Crystals of space group I-4m2 compared by density, formation energy and mean nearest-neighbour distance

Using VASP at the r2SCAN level, the density, formation energy and mean nearest-neighbour distance were obtained for 10 crystals of space group I-4m2. They are listed below.

| crystal | density (g/cm³) | formation energy (eV/atom) | mean nearest-neighbour distance (Å) |
|---|---|---|---|
| TiNbSiGeO8 | 4.80 | -2.658 | 1.7454 |
| AlGa2As2N | 4.96 | -0.309 | 2.2494 |
| TlAuTe2 | 8.91 | -0.041 | 2.8934 |
| SnBiO4 | 7.01 | -1.361 | 2.1053 |
| Hf2WSiO8 | 8.24 | -2.955 | 1.8181 |
| RbZn2AsSe | 4.32 | -0.550 | 2.5743 |
| KScF4 | 2.75 | -3.711 | 2.0501 |
| Ga2CuPS2 | 4.30 | -0.636 | 2.3111 |
| YScIn2N4 | 6.73 | -0.990 | 2.2792 |
| Mg5Se2S3 | 2.60 | -1.575 | 2.4877 |

The mean nearest-neighbour distance ranges from 1.7454 Å for TiNbSiGeO8 to 2.8934 Å for TlAuTe2. The formation energy and the mean nearest-neighbour distance tend to rise together. AlGa2As2N and Mg5Se2S3 go against this: AlGa2As2N has the higher formation energy (-0.309 eV/atom against -1.575 eV/atom), yet its mean nearest-neighbour distance is smaller (2.2494 Å against 2.4877 Å).